**Crystals that contain dysprosium: density and volume per atom**

This table gives calculated density and volume per atom for 18 crystals that contain dysprosium. The method is PBE, and the calculations were done in VASP. Unlike the other columns, the mean atomic mass needs no calculation. The formula fixes it.

| crystal | density (g/cm³) | mean atomic mass (u) | volume per atom (Å³) |
|---|---|---|---|
| Li3Dy (ReO3 type) | 1.7 | 46 | 44.9 |
| DyBe2F2 (P-6m2) | 3.1 | 44 | 23.3 |
| DyMgF (P4mm) | 4.8 | 69 | 23.8 |
| DyMgSb3 (cubic perovskite) | 4.8 | 110 | 38.1 |
| DyMgF (P4/mmm) | 5.0 | 69 | 22.9 |
| CaDyAs3 (cubic perovskite) | 5.1 | 85 | 28.1 |
| DyMgF (Cm) | 5.4 | 69 | 20.9 |
| Dy3GaS2 (P-4m2) | 6.5 | 104 | 26.4 |
| Dy3GaS2 (P-62m) | 6.8 | 104 | 25.1 |
| DyBe (NiAs type) | 7.1 | 86 | 20.0 |
| Dy3Be2Se (P4/mmm) | 7.8 | 97 | 20.7 |
| Dy2Ti (P6/mmm) | 8.0 | 124 | 25.7 |
| Dy2H (P6_3/mmc) | 8.1 | 109 | 22.3 |
| DyAgH2 (Cmcm) | 8.3 | 68 | 13.6 |
| Dy2H (I4/mmm) | 8.3 | 109 | 21.6 |
| Dy2H (CdI2 type) | 8.5 | 109 | 21.2 |
| DyAgH2 (I4_1/amd) | 8.6 | 68 | 13.1 |
| DyW2 (Pmmn) | 14.9 | 177 | 19.7 |

The volume per atom ranges from 13.1 Å³ for DyAgH2 (I4_1/amd) to 44.9 Å³ for Li3Dy. Crystals with a larger volume per atom tend to have a lower density.

Compare Dy2Ti with DyMgF (Cm). With 25.7 Å³ against 20.9 Å³, Dy2Ti has the larger volume per atom. Its density, however, is higher, at 8.0 g/cm³ against 5.4 g/cm³. Dy2Ti has the larger volume per atom, yet it is the denser of the two. The reason is that its atoms are heavier on average: 124 u against 69 u for DyMgF (Cm). Compare DyBe and DyW2. Their volumes per atom nearly match at 20.0 Å³ and 19.7 Å³, while their densities are 7.1 g/cm³ and 14.9 g/cm³. Taken as a group, the 5 crystals that contain hydrogen have a mean volume per atom of 18.4 Å³. The remaining crystals have a mean of 26.1 Å³.

Calculated volumes from PBE are usually somewhat larger than measured, so the densities are somewhat too low.